### Effective electron mass and elastic constant C33 across crystals of three elements

Each row is one of 16 crystals of three elements. The columns give effective electron mass and elastic constant C33. Every value was calculated with r2SCAN+rVV10, using VASP 6.6.1.

| crystal | structure | electron mass (mₑ) | C33 (GPa) |
|---|---|---|---|
| Si3SnO6 | R3 | 1.43 | 50.4 |
| As2Te2Se | R-3m | 0.10 | 36.1 |
| MnH2O2 | P-3m1 | 0.40 | 77.7 |
| Cd2SeS | P-4m2 | 0.12 | 68.8 |
| SnPbBr4 | R-3m | 0.45 | 18.8 |
| MoTeSe | R3m | 0.60 | 43.3 |
| Ge3SnO6 | R3 | 1.34 | 35.4 |
| NiH2O2 | P-3m1 | 1.56 | 86.7 |
| PtSnS4 | P3m1 | 0.53 | 29.7 |
| LaHS | P4/nmm | 0.43 | 95.9 |
| W3MoS8 | P-6m2 | 0.65 | 50.4 |
| LuHS | P4/nmm | 0.35 | 141.9 |
| CdH2O2 | P-3m1 | 0.33 | 67.6 |
| HfTiS4 | P-3m1 | 1.06 | 38.1 |
| InGeTe3 | P-31m | 0.38 | 28.0 |
| W3MoO8 | P-6m2 | 0.63 | 66.0 |

There is no clear pattern between the elastic constant C33 and the effective electron mass in this data. LuHS has the highest elastic constant C33 in the table: 141.9 GPa. SnPbBr4 has the lowest: 18.8 GPa. By elastic constant C33, As2Te2Se and Ge3SnO6 are almost equal, at 36.1 GPa and 35.4 GPa. By effective electron mass, they are not, at 0.10 mₑ and 1.34 mₑ. The 5 crystals that contain hydrogen have a mean elastic constant C33 of 94.0 GPa. The others average 42.3 GPa.